## Films that contain antimony: band gap, surface energy and work function

We calculated the band gap, surface energy and work function for 13 films that contain antimony, using PBEsol in Quantum ESPRESSO, and collected the results in the table that follows.

| crystal | crystal structure | film | band gap (eV) | surface energy (J/m²) | work function (eV) |
|---|---|---|---|---|---|
| Ni3Sb(100) | Pmmn | 4.2 Å | 0.000 | 1.4 | 4.650 |
| RuSb2(010) | Pnnm | 10.0 Å | 0.000 | 1.3 | 4.678 |
| NiSb(11-20) | NiAs type | 5.9 Å | 0.000 | 1.2 | 4.627 |
| ZnNiSb(110) | half-Heusler | 10.3 Å | 0.000 | 1.1 | 4.631 |
| AlNi2AuSb2(11-20) | R3m | 4.2 Å | 0.000 | 1.0 | 4.710 |
| LiLaSb2(100) | P4/nmm | 4.3 Å | 0.000 | 0.9 | 3.884 |
| Al2Ga3Sb4P(100) | Imm2 | 6.4 Å | 0.000 | 0.7 | 4.671 |
| SrCu2Sb2(100) | P4/nmm | 4.5 Å | 0.000 | 0.6 | 3.899 |
| InSb(110) | Cmcm | 13.0 Å | 0.000 | 0.6 | 4.477 |
| Mg4InSb(11-20) | R-3m | 7.1 Å | 0.000 | 0.6 | 3.881 |
| GaAlSb2(11-20) | R3m | 6.5 Å | 0.000 | 0.6 | 4.816 |
| GeSb2Te2Se2(10-11) | R-3m | 3.5 Å | 0.000 | 0.4 | 4.792 |
| Li2RuSb2(010) | Cmcm | 21.0 Å | 0.000 | 0.2 | 3.828 |

Ni3Sb(100) comes out with the highest surface energy in the table, 1.4 J/m², while Li2RuSb2(010) has the lowest, 0.2 J/m². Knowing the work function of a crystal here doesn't tell you much about its surface energy, since the two aren't related in any obvious way.